For 12 crystals that contain indium, the density and shortest interatomic distance were calculated with PBEsol in the unnamed code. The results are given in the following table. It should be kept in mind that the mean atomic mass follows from the composition and was not calculated.

```
crystal             density (g/cm³)  mean atomic mass (u)  shortest distance (Å)
In2O3 (corundum)                7.2                    56                  2.131
InPd2 (Pnma)                   11.2                   109                  2.704
Ti3InN (Pm-3m)                  6.3                    54                  2.075
In2Ni3Se2 (R-3m)                8.1                    81                  2.268
In2S3 (corundum)                4.9                    65                  2.558
La3In (Cu3Au type)              7.2                   133                  3.511
Ti2InC (P6_3/mmc)               6.3                    56                  2.106
InMo3Se3 (P6_3/m)               7.1                    91                  2.593
InPd3 (Cu3Au type)             11.5                   109                  2.807
InHO2 (Pmn2_1)                  6.2                    37                  1.067
In2Bi (P6_3/mmc)                8.7                   146                  3.148
InSb (P3_121)                   6.5                   118                  2.826
```

The largest shortest interatomic distance in the table belongs to La3In (3.511 Å). The smallest belongs to InHO2 (1.067 Å). As a rule, though not without exceptions, the crystals with the larger shortest interatomic distance are also those with the higher mean atomic mass. This does not hold for In2S3 and In2Ni3Se2. The shortest interatomic distance is 2.558 Å for In2S3 and 2.268 Å for In2Ni3Se2, whereas the mean atomic mass is 65 u for In2S3 and 81 u for In2Ni3Se2, so that the mean atomic mass of In2S3 is lower.